**Computed elastic constant C11, bulk modulus and mean nearest-neighbour distance of crystals that contain carbon**

Below are elastic constant C11, bulk modulus and mean nearest-neighbour distance of 8 crystals that contain carbon. They come from MACE-MPA-0 calculations run in MACE.

| crystal | structure | C11 (GPa) | bulk modulus (GPa) | mean nearest-neighbour distance (Å) |
|---|---|---|---|---|
| Zr3TaC4 | P-6m2 | 267.32 | 193 | 2.20 |
| Hf5NbC2N4 | P-3m1 | 484.06 | 280 | 2.26 |
| Nb6WC2N5 | P3m1 | 507.35 | 326 | 2.22 |
| Mn3InC | Pm-3m | 246.04 | 141 | 2.16 |
| ZrFeBC | P4mm | 316.28 | 194 | 1.87 |
| V8CN | P4/mmm | 272.70 | 205 | 2.13 |
| NbVCS | R3m | 237.18 | 135 | 2.23 |
| TiNbAlC | P-6m2 | 281.68 | 151 | 2.32 |

- The elastic constant C11 ranges from 237.18 GPa for NbVCS to 507.35 GPa for Nb6WC2N5.
- Crystals with a higher elastic constant C11 mostly have a higher bulk modulus as well.
- The tendency does not hold for ZrFeBC and V8CN. ZrFeBC has a higher elastic constant C11 (316.28 GPa vs. 272.70 GPa). Its bulk modulus is nonetheless lower (194 GPa vs. 205 GPa).
- The mean elastic constant C11 is 421.37 GPa among the 3 crystals that contain nitrogen. It is 269.70 GPa among the others.